Lattice parameter b, formation energy and net spin moment per atom for a set of crystals of space group C2 that contain oxygen

The table lists the lattice parameter b, formation energy and net spin moment per atom of 10 crystals of space group C2 that contain oxygen, calculated with PBEsol in Quantum ESPRESSO 7.5.

| crystal | b (Å) | formation energy (eV/atom) | net moment per atom (μB) |
|---|---|---|---|
| Ca2ZnCoSi4O12 | 8.8679 | -2.6123 | 0.1 |
| Na4IrRuO6 | 9.3901 | -1.3062 | 0.2 |
| Ta2FeCuO7 | 8.3625 | -2.0651 | 0.4 |
| V2FeCuO7 | 8.3048 | -1.8538 | 0.4 |
| Li7Mn4CoO12 | 8.4238 | -1.9081 | 0.6 |
| Li7Mn4IrO12 | 8.5529 | -1.8347 | 0.6 |
| Li7Mn4RhO12 | 8.5365 | -1.8656 | 0.6 |
| V2MnNiO7 | 8.4555 | -1.9242 | 0.6 |
| V2MnCoO7 | 8.4489 | -1.9297 | 0.7 |
| V2MnCrO7 | 8.5026 | -2.1467 | 0.8 |

Among the listed crystals, net spin moment per atom is largest for V2MnCrO7 (0.8 μB) and smallest for Ca2ZnCoSi4O12 (0.1 μB). No correlation between lattice parameter b and net spin moment per atom can be identified from these values.